### Films with (11-20) faces compared by band gap, electron affinity and ionisation energy

The table lists band gap, electron affinity and ionisation energy for 15 films with (11-20) faces, calculated with optB88-vdW in SIESTA 5.4.2. Structures were relaxed beforehand with PBE.

| crystal | crystal structure | film | band gap (eV) | electron affinity (eV) | ionisation energy (eV) |
|---|---|---|---|---|---|
| ZrSiC2(11-20) | P6_3mc | 6.6 Å | 0.7 | 2.723 | 3.4 |
| SrZn2As2(11-20) | P-3m1 | 8.5 Å | 0.9 | 3.037 | 4.0 |
| Si5Ge(11-20) | P3m1 | 3.9 Å, H-capped | 2.2 | 3.072 | 5.3 |
| LiScS2(11-20) | R-3m | 3.7 Å | 2.9 | 3.473 | 6.3 |
| AlCuO2(11-20) | P6_3/mmc | 5.8 Å | 1.7 | 3.564 | 5.2 |
| Al5Sb2P3(11-20) | R3m | 4.1 Å | 2.0 | 3.597 | 5.6 |
| LiGaSe2(11-20) | R3m | 4.1 Å | 2.6 | 3.631 | 6.3 |
| AlGa2SbAs2(11-20) | P3m1 | 4.2 Å | 1.6 | 3.663 | 5.2 |
| Ga2SbAs(11-20) | R3m | 4.2 Å | 1.2 | 3.835 | 5.1 |
| GaInAs2(11-20) | P3m1 | 8.4 Å | 1.1 | 4.069 | 5.2 |
| Cd2TeSe(11-20) | R3m | 9.1 Å | 1.4 | 4.202 | 5.6 |
| Al2Ga3P5(11-20) | R3m | 7.8 Å | 1.4 | 4.230 | 5.6 |
| Bi(11-20) | R-3m | 6.9 Å | 0.2 | 4.259 | 4.5 |
| Sb(11-20) | R-3m | 6.6 Å | 0.4 | 4.430 | 4.8 |
| ZnSiN2(11-20) | R3m | 4.6 Å | 1.0 | 4.695 | 5.7 |

On the whole, the ionisation energy is higher for crystals whose band gap is larger. An exception: AlCuO2(11-20) has a larger band gap than ZnSiN2(11-20) (1.7 eV against 1.0 eV), yet its ionisation energy is lower (5.2 eV against 5.7 eV). Of all entries, LiScS2(11-20) reaches the largest band gap, 2.9 eV, while Bi(11-20) has the smallest band gap, 0.2 eV.